Band gap and effective hole mass of crystals of space group Cm

This table contains calculated values of the band gap and effective hole mass for 13 crystals of space group Cm. The calculations were made with PBE in GPAW. Mean atomic masses are taken from the chemical formula and are not results of the calculations.

| crystal | mean atomic mass (u) | band gap (eV) | hole mass (mₑ) |
|---|---|---|---|
| MgBeCd2Te4 | 96 | 1.3 | 0.26 |
| Zn4Te2SeS | 78 | 0.9 | 0.21 |
| Li4SiGeTe6 | 75 | 0.8 | 0.41 |
| Cs2LiSbIBr5 | 92 | 0.7 | 1.69 |
| Al2GaB3P6 | 28 | 0.6 | 0.32 |
| ZnCd3Se4 | 90 | 0.6 | 0.20 |
| Si11Ge | 32 | 0.6 | 0.21 |
| Cs4Te5Se | 125 | 0.5 | 1.92 |
| Cd2TeS | 96 | 0.5 | 0.19 |
| GeSnTeS | 88 | 0.4 | 0.16 |
| Cs4Sb3As3 | 112 | 0.4 | 0.51 |
| Zn2CdHgTe4 | 119 | 0.4 | 0.12 |
| ZrSiC2 | 36 | 0.3 | 1.63 |

The mean atomic mass and the band gap do not appear to be related in any clear way here. Among the crystals listed, the band gap is largest for MgBeCd2Te4 at 1.3 eV and smallest for ZrSiC2 at 0.3 eV.